Point defects in crystals that contain platinum and their density of states near the Fermi level and outward shift of the neighbours

The following table gives density of states near the Fermi level and outward shift of the neighbours for 12 point defects in crystals that contain platinum. Each value is a calculated one. The method is PBEsol, and the program is the unnamed code.

```
crystal      crystal structure                                                                        defect  DOS within 0.4 eV of the Fermi level (states/eV per atom)  mean outward shift of neighbours (Å)
AuPt7                    Fm-3m                           Au-on-Pt antisite (next to 12 Pt), cell of 32 atoms                                                      1.224                                   0.0
PdPtW                     Imm2   W-on-Pd antisite, −1.2% biaxial strain in the (001) plane, cell of 27 atoms                                                      0.579                                   0.0
Pt2W                      Immm                                                  Pt vacancy, cell of 26 atoms                                                      0.542                                   0.0
CoNiPtSi3                  R3m              Si vacancy (next to 1 Co, 3 Ni, 3 Pt and 3 Si), cell of 23 atoms                                                      0.506                                   0.0
MgNbPt2                 P4/mmm                                                  Nb vacancy, cell of 31 atoms                                                      0.486                                   0.0
ThPt2Si2                  Immm  Si-on-Pt antisite, −1.2% biaxial strain in the (100) plane, cell of 25 atoms                                                      0.428                                   0.1
Ni3Pd2PtSi3               Amm2             Pt-on-Si antisite (next to 6 Ni, 2 Pd and 1 Pt), cell of 36 atoms                                                      0.395                                   0.1
CoPt3Si2Ge2                 Pm                             Co-on-Si antisite (6-fold site), cell of 32 atoms                                                      0.393                                   0.1
Zr2PtIr3Si4              P-4m2                                    Ir vacancy (5-fold site), cell of 39 atoms                                                      0.385                                  -0.3
NiPtSi2                 Pmc2_1                                           Si-on-Ni antisite, cell of 32 atoms                                                      0.301                                   0.1
PdPtGe2                 Pmn2_1                                                  Pd vacancy, cell of 31 atoms                                                      0.299                                  -0.1
NiPd2PtSi4                  Pm                             Pd-on-Pt antisite (site 1 of 2), cell of 32 atoms                                                      0.280                                   0.0
```

The lowest density of states near the Fermi level belongs to the Pd-on-Pt antisite in NiPd2PtSi4 (0.280 states/eV per atom). The highest belongs to the Au-on-Pt antisite in AuPt7 (1.224 states/eV per atom). There is no clear trend between the density of states near the Fermi level and the outward shift of the neighbours among these crystals. A mean density of states near the Fermi level of 0.384 states/eV per atom holds for the 7 crystals that contain silicon. The other crystals have a mean density of states near the Fermi level of 0.626 states/eV per atom.